# Distance to the site's neighbours and maximum gap near the Fermi level across point defects in crystals that contain aluminium

Here we have 8 point defects in crystals that contain aluminium, and the table gives their distance to the site's neighbours and maximum gap near the Fermi level as we calculate them with HSE06 in the unnamed code.

```
crystal,crystal structure,defect,mean distance to neighbours (Å),max. gap near the Fermi level (eV)
LaAlO3,R-3c,"As-doped, cell of 40 atoms",2.07,3.69
Al4C3,R-3m,"Tl-doped, cell of 49 atoms",2.08,2.32
Al4CO4,Cmc2_1,6.25% S,2.19,3.29
Sr3Al2O6,I4/mmm,"S-doped, cell of 44 atoms",2.22,2.89
AlAgS2,P3m1,5.56% Se,2.49,2.74
Al2Ru,Fddd,"Mn-doped, cell of 48 atoms",2.59,0.59
AlAgTe2,I-42d,"Cd-doped, cell of 32 atoms",2.81,1.98
Zn2AlCuTe4,I-42m,"Sn-doped, cell of 40 atoms",2.90,0.81
```

If we compare any two crystals, the one with the larger distance to the site's neighbours most often has the smaller maximum gap near the Fermi level. Compare S-doped Sr3Al2O6 with Tl-doped Al4C3. With 2.22 Å against 2.08 Å, S-doped Sr3Al2O6 has the larger distance to the site's neighbours, yet its maximum gap near the Fermi level of 2.89 eV comes out larger than the 2.32 eV we find for Tl-doped Al4C3. For As-doped LaAlO3 we find a distance to the site's neighbours of 2.07 Å and a maximum gap near the Fermi level of 3.69 eV. For Tl-doped Al4C3 the distance to the site's neighbours is about the same, 2.08 Å, but the maximum gap near the Fermi level is clearly different, 2.32 eV. Among these crystals, 3 contain oxygen. Their maximum gap near the Fermi level averages 3.29 eV, compared with 1.69 eV for the others. Of all these crystals, Mn-doped Al2Ru shows the smallest maximum gap near the Fermi level at 0.59 eV, while As-doped LaAlO3 reaches 3.69 eV, the largest maximum gap near the Fermi level here.